A survey of distance to the site's neighbours, density of states near the Fermi level and change in volume per atom in point defects in crystals that contain titanium

For 10 point defects in crystals that contain titanium we collect here the distance to the site's neighbours, density of states near the Fermi level and change in volume per atom, obtained from calculations with r2SCAN in VASP.

| crystal | crystal structure | defect | mean distance to neighbours (Å) | DOS within 0.4 eV of the Fermi level (states/eV per atom) | change in volume (%) |
|---|---|---|---|---|---|
| Ti2C | Fd-3m | 25% B | 2.16 | 0.57 | 2.195 |
| HfTiVN3 | P-3m1 | 16.7% Zr | 2.22 | 0.51 | 1.558 |
| ZrTi3N4 | Pm-3m | V-doped, cell of 32 atoms | 2.10 | 0.42 | −2.452 |
| ZrTiAl2Sb2 | F222 | 12.5% As | 3.12 | 0.42 | −1.744 |
| TiTaMo2Si8 | C222 | 12.5% Ga | 2.68 | 0.34 | 1.178 |
| Hf2TiCN2 | P3m1 | Cl-doped, cell of 24 atoms | 2.46 | 0.32 | 3.479 |
| ZrTiSi2Ge2 | P2 | 25% Hf | 2.84 | 0.32 | 1.409 |
| Ti3GeC2 | P6_3/mmc | 16.7% Zr | 2.22 | 0.30 | 4.218 |
| ZrTiCN | P4mm | 12.5% V | 2.21 | 0.28 | −2.307 |
| Li3Ti4O8 | C2/m | 12.5% Hf | 2.08 | 0.25 | 2.268 |

The density of states near the Fermi level does not follow the change in volume per atom in any recognisable way across this set. Of the crystals in the table, Ti2C with 25% B has the highest density of states near the Fermi level, at 0.57 states/eV per atom, and Li3Ti4O8 with 12.5% Hf the lowest, at 0.25 states/eV per atom.